The table below gives the mean nearest-neighbour distance and energy above the bulk for 11 sheets that contain tungsten, all of them calculated with LDA in SIESTA 5.4.2.

```
crystal          form  mean nearest-neighbour distance (Å)  energy above the bulk (J/m²)
W2Se3S       2 layers                               2.4607                          0.29
WS2          5 layers                               2.3943                          0.30
WMoSe4       2 layers                               2.5290                          0.30
WTeSe    single layer                               2.5970                          0.31
WMoTe4       2 layers                               2.7173                          0.33
Cu2WS4   single layer                               2.2445                          0.33
WSe2     single layer                               2.5360                          0.35
NbWTe4       4 layers                               2.7583                          0.44
WMo3O12      2 layers                               1.7967                          0.47
NbWI2N2      2 layers                               2.2961                          0.48
WTeS         2 layers                               2.5146                          0.49
```

Knowing the energy above the bulk of a crystal here gives no clear indication of its mean nearest-neighbour distance. At 0.49 J/m², the energy above the bulk of WTeS is the highest in the table. The lowest energy above the bulk, 0.29 J/m², belongs to W2Se3S. The mean energy above the bulk is 0.31 J/m² among the 4 crystals that contain selenium and 0.41 J/m² among those that do not.